Calculated with LDA in FLEUR, the effective electron mass and band gap of 11 crystals that contain lead are listed here. The crystal structures were relaxed beforehand with r2SCAN.

```json
[
  {"crystal": "PbCl2", "structure": "rutile", "electron mass (mₑ)": 0.588, "band gap (eV)": 2.831},
  {"crystal": "CsPbBr3", "structure": "cubic perovskite", "electron mass (mₑ)": 0.201, "band gap (eV)": 1.521},
  {"crystal": "Pb2SbBr", "structure": "P3m1", "electron mass (mₑ)": 0.379, "band gap (eV)": 0.375},
  {"crystal": "KPbCl3", "structure": "cubic perovskite", "electron mass (mₑ)": 0.255, "band gap (eV)": 1.871},
  {"crystal": "CsPbIBr2", "structure": "P4/mmm", "electron mass (mₑ)": 0.168, "band gap (eV)": 1.338},
  {"crystal": "PbSb2O6", "structure": "P-31m", "electron mass (mₑ)": 0.403, "band gap (eV)": 2.034},
  {"crystal": "Pb3TeSeS", "structure": "P3m1", "electron mass (mₑ)": 0.125, "band gap (eV)": 0.432},
  {"crystal": "HfPbO3", "structure": "cubic perovskite", "electron mass (mₑ)": 0.265, "band gap (eV)": 2.365},
  {"crystal": "PbZrO3", "structure": "cubic perovskite", "electron mass (mₑ)": 0.269, "band gap (eV)": 2.264},
  {"crystal": "CsPbI3", "structure": "cubic perovskite", "electron mass (mₑ)": 0.162, "band gap (eV)": 1.310},
  {"crystal": "PbCl2", "structure": "Pnma", "electron mass (mₑ)": 0.927, "band gap (eV)": 3.632}
]
```

At the ends of the effective electron mass range stand Pb3TeSeS, with 0.125 mₑ, and PbCl2 (Pnma), with 0.927 mₑ. Band gap and effective electron mass tend to rise together in this table. The tendency fails for CsPbBr3 and Pb2SbBr: band gap 1.521 eV against 0.375 eV, effective electron mass 0.201 mₑ against 0.379 mₑ. The crystal with the larger band gap, CsPbBr3, has the smaller effective electron mass. The tendency likewise fails for HfPbO3 against PbSb2O6: a larger band gap (2.365 eV against 2.034 eV) goes with a smaller effective electron mass (0.265 mₑ against 0.403 mₑ).